## Point defects in crystals that contain arsenic, calculated change in volume per atom and distance to the site's neighbours

This page collects calculated change in volume per atom and distance to the site's neighbours for 14 point defects in crystals that contain arsenic. The calculations were carried out in SevenNet at the SevenNet-l3i5 level.

| crystal | crystal structure | defect | change in volume (%) | mean distance to neighbours (Å) |
|---|---|---|---|---|
| Cu2As | P4/nmm | 25% P | −2.33 | 2.56 |
| AlGaSbAs | Pmm2 | 25% Fe | −0.91 | 2.55 |
| In6As5P | P3m1 | Ge-doped, cell of 48 atoms | −0.56 | 2.53 |
| Al2GaIn3As6 | P3m1 | Mg-doped, cell of 36 atoms | −0.42 | 2.58 |
| In5Sb2As3 | Cm | 6.67% Hg | −0.35 | 2.69 |
| Al2GaAs3 | Immm | 10% Si | −0.24 | 2.53 |
| Ta3Nb2VAs3P3 | C2 | 16.7% Ge | −0.01 | 2.61 |
| AlAs | wurtzite | Zn-doped, cell of 36 atoms | 0.07 | 2.50 |
| AlInSbAs | P3m1 | Sn-doped, cell of 36 atoms | 0.26 | 2.76 |
| LiAsO3 | R-3 | N-doped, cell of 40 atoms | 0.32 | 1.91 |
| AlGaAsN | P3m1 | 12.5% Ge | 0.65 | 1.92 |
| SrAgAs | P6_3/mmc | Cd-doped, cell of 24 atoms | 1.37 | 2.67 |
| Al8SbAs7 | C2 | 7.14% Sn | 2.08 | 2.67 |
| Ga2AsN | P3m1 | 16.7% O | 2.40 | 2.17 |

The distance to the site's neighbours cannot be told from the change in volume per atom here, since no clear relation between the two is found. For Sn-doped AlInSbAs, a distance to the site's neighbours of 2.76 Å is calculated, which is the largest in the table. The smallest distance to the site's neighbours is that of N-doped LiAsO3, 1.91 Å. A mean distance to the site's neighbours of 2.67 Å is found for the 4 crystals that contain antimony, compared with 2.40 Å for the rest.